## A look at the elastic constant C44, volume per atom and elastic constant C12 of crystals that contain lithium

Here are 8 crystals that contain lithium, each with its elastic constant C44, volume per atom and elastic constant C12. None of these numbers is measured. They come from PBEsol calculations that I ran in Quantum ESPRESSO.

```
crystal     structure  C44 (GPa)  volume per atom (Å³)  C12 (GPa)
Li2AuSn         F-43m      53.41                16.654         59
LiHgP    half-Heusler      40.55                18.552         42
LiMgAs   half-Heusler      38.24                19.430         25
LiFeN          P6_3mc      25.86                10.405        150
LiNbO3            R-3      21.39                11.043        108
LiBr        rock salt      19.87                19.803         17
LiCdN    half-Heusler      13.91                12.463         47
LiCl      zinc blende      12.40                20.125         23
```

The elastic constant C12 and the volume per atom largely move against each other: the higher the one, the smaller the other, as a rule. The rule does not hold for Li2AuSn compared with LiCdN. Its elastic constant C12 is higher (59 GPa versus 47 GPa), but its volume per atom is larger (16.654 Å³ versus 12.463 Å³).